# Comparing surface energy and mean nearest-neighbour distance among films that contain mercury

Here we look at 10 films that contain mercury. Their surface energy and mean nearest-neighbour distance, as listed below, are results of calculations with PET-OMat-S, performed in UPET 0.3.1.

<table>
<tr><th>crystal</th><th>crystal structure</th><th>film</th><th>surface energy (J/m²)</th><th>mean nearest-neighbour distance (Å)</th></tr>
<tr><td>MgHgS2(11-20)</td><td>R3m</td><td>8.3 Å</td><td>0.34</td><td>2.44</td></tr>
<tr><td>NaHg2(10-10)</td><td>P6/mmm</td><td>13.4 Å</td><td>0.32</td><td>3.15</td></tr>
<tr><td>HgPtPb4(100)</td><td>I422</td><td>15.1 Å</td><td>0.28</td><td>2.96</td></tr>
<tr><td>Mg2Zn2HgTe5(11-20)</td><td>R3m</td><td>6.8 Å</td><td>0.24</td><td>2.70</td></tr>
<tr><td>Cd4HgSe4S(11-20)</td><td>R3m</td><td>8.6 Å</td><td>0.23</td><td>2.60</td></tr>
<tr><td>ZnCdHgTe3(100)</td><td>Imm2</td><td>6.7 Å</td><td>0.18</td><td>2.74</td></tr>
<tr><td>ZnHgS2(11-20)</td><td>P3m1</td><td>8.0 Å</td><td>0.17</td><td>2.36</td></tr>
<tr><td>MgZn2Hg2Te5(100)</td><td>I-4m2</td><td>4.5 Å</td><td>0.14</td><td>2.68</td></tr>
<tr><td>ZnHg2Te3(010)</td><td>Imm2</td><td>13.3 Å</td><td>0.11</td><td>2.74</td></tr>
<tr><td>HgTe(110)</td><td>zinc blende</td><td>9.4 Å</td><td>0.09</td><td>2.81</td></tr>
</table>

Among these crystals, the surface energy is highest for MgHgS2(11-20) and lowest for HgTe(110), with values of 0.34 J/m² and 0.09 J/m² respectively. In this table, mean nearest-neighbour distance and surface energy show no clear relation to each other.